The table lists the surface energy and work function of 11 films with (010) faces, calculated with r2SCAN in the unnamed code.

| crystal | crystal structure | film | surface energy (J/m²) | work function (eV) |
|---|---|---|---|---|
| TiW7(010) | Cmmm | 6.7 Å | 3.436 | 4.869 |
| NiIrSi2(010) | Pmc2_1 | 11.9 Å | 2.852 | 4.694 |
| ZrHfCo4Si4(010) | C2/m | 5.5 Å | 2.805 | 4.537 |
| HfVSi4(010) | Amm2 | 7.1 Å | 1.732 | 4.657 |
| TiAl2(010) | Cmmm | 6.1 Å | 1.708 | 4.341 |
| WP2(010) | Cmc2_1 | 5.6 Å | 1.478 | 5.050 |
| Ni3Ag2Sn2(010) | Cm | 10.0 Å | 1.136 | 4.498 |
| Si4C(010) | C2/m | 3.5 Å | 0.876 | 4.673 |
| TiNbO4(010) | Cmmm | 6.8 Å | 0.708 | 4.045 |
| BaN2(010) | C2/c | 6.5 Å | 0.629 | 1.758 |
| InBi(010) | Immm | 12.4 Å | 0.335 | 4.104 |

As a tendency, crystals with a higher surface energy also showed a larger work function. One exception was ZrHfCo4Si4(010): its surface energy was higher than that of WP2(010) (2.805 J/m² against 1.478 J/m²), yet its work function was smaller (4.537 eV against 5.050 eV). TiW7(010) had the highest surface energy, 3.436 J/m², and InBi(010) the lowest, 0.335 J/m².